# Calculated band gap on the k-point mesh and maximum atomic spin moment for crystals that contain oxygen

The band gap on the k-point mesh and maximum atomic spin moment shown here for 9 crystals that contain oxygen were obtained by calculation, with r2SCAN as the method and VASP 6.6.1 as the program. The crystal structures were relaxed beforehand with PBE+U. Zero stands for any gap under 0.1 eV. The mean atomic mass comes straight from the formula and is not an outcome of the calculations.

```
crystal      structure  mean atomic mass (u)  gap on the k-point mesh (eV)  max. spin moment of an atom (μB)
Ba2ScVO6         Fm-3m                  46.7                          1.55                               0.0
YNb2CoO8          P2/c                  38.5                          0.98                               3.0
RbK2Fe2O4         Fdd2                  37.7                          0.30                               3.9
LaFe7O12          Im-3                  36.1                          0.00                               4.0
Ti2Nb6MnO21         Cm                  34.8                          0.90                               2.8
K5FeCo2O6        I-42d                  33.2                          1.29                               3.8
Mn5FeO8             Cm                  32.8                          0.49                               4.4
VMn2FeO6           P-1                  31.3                          0.41                               4.5
VCoO2F4           P3_1                  27.2                          1.19                               2.9
```

If we compare the band gap on the k-point mesh with the maximum atomic spin moment, the one generally rises as the other falls, though not in every case. K5FeCo2O6 does not fit this tendency: its band gap on the k-point mesh is larger than that of Ti2Nb6MnO21 (1.29 eV against 0.90 eV), yet its maximum atomic spin moment is larger (3.8 μB against 2.8 μB). The mean maximum atomic spin moment is 4.1 μB for the 5 crystals that contain iron and 2.2 μB for all the others.